### Crystals of two elements: mean nearest-neighbour distance and density

We ran PBE calculations in GPAW on 7 crystals of two elements, and the table shows the resulting mean nearest-neighbour distance and density. Note on the columns: the mean atomic mass follows from the formula alone and does not depend on the calculations.

| crystal | mean nearest-neighbour distance (Å) | density (g/cm³) | mean atomic mass (u) |
|---|---|---|---|
| LaSb (rock salt) | 3.27 | 6.178 | 130.34 |
| Ag2Bi3 (P-3m1) | 3.04 | 9.966 | 168.54 |
| GaGe (NiAs type) | 2.74 | 5.792 | 71.18 |
| AlIr (NiAs type) | 2.52 | 11.394 | 109.60 |
| RuSi2 (I4/mmm) | 2.51 | 6.529 | 52.41 |
| BeSe (zinc blende) | 2.25 | 4.187 | 43.99 |
| BaB6 (Pm-3m) | 1.95 | 4.307 | 28.88 |

Sorting the table by mean nearest-neighbour distance shows the mean atomic mass mostly rising with it, so crystals with a larger mean nearest-neighbour distance usually have a higher mean atomic mass. One exception to this is LaSb, which has a larger mean nearest-neighbour distance than Ag2Bi3 (3.27 Å against 3.04 Å), yet its mean atomic mass of 130.34 u is lower than the 168.54 u of Ag2Bi3. AlIr and RuSi2 match closely in mean nearest-neighbour distance (2.52 Å versus 2.51 Å) but are well apart in mean atomic mass, where AlIr has 109.60 u and RuSi2 has 52.41 u. Looking at the mean nearest-neighbour distance, the values span from 1.95 Å for BaB6 to 3.27 Å for LaSb.